The following table gives 6 crystals of space group Cm together with their band gap, effective electron mass and formation energy, as obtained from PBEsol calculations run in VASP 6.6.1. The mean atomic mass, by contrast, is not a result of the calculations. It can be found from the formula.

```
crystal       band gap (eV)  electron mass (mₑ)  mean atomic mass (u)  formation energy (eV/atom)
Ag10P2S8I3Cl            1.0                 0.2                  75.6                      -0.242
Al4In2Sb3As3            0.3                 0.1                  77.3                      -0.198
Zn6TeSe3S2              1.1                 0.1                  68.4                      -0.650
ScAl6InN8               2.5                 0.3                  27.1                      -1.293
MgGa2In2CdO8            1.3                 0.2                  45.3                      -1.837
GeB12C2                 2.2                 0.4                  15.1                      -0.034
```

Of all the crystals in the table, ScAl6InN8 has the largest band gap, at 2.5 eV, and Al4In2Sb3As3 the smallest band gap, at 0.3 eV. If you sort the table by mean atomic mass, you will find that a higher mean atomic mass generally means a smaller band gap. ScAl6InN8 and GeB12C2 are an example that does not fit. Although the mean atomic mass of ScAl6InN8 is higher (27.1 u, versus 15.1 u for GeB12C2), its band gap is larger (2.5 eV, versus 2.2 eV).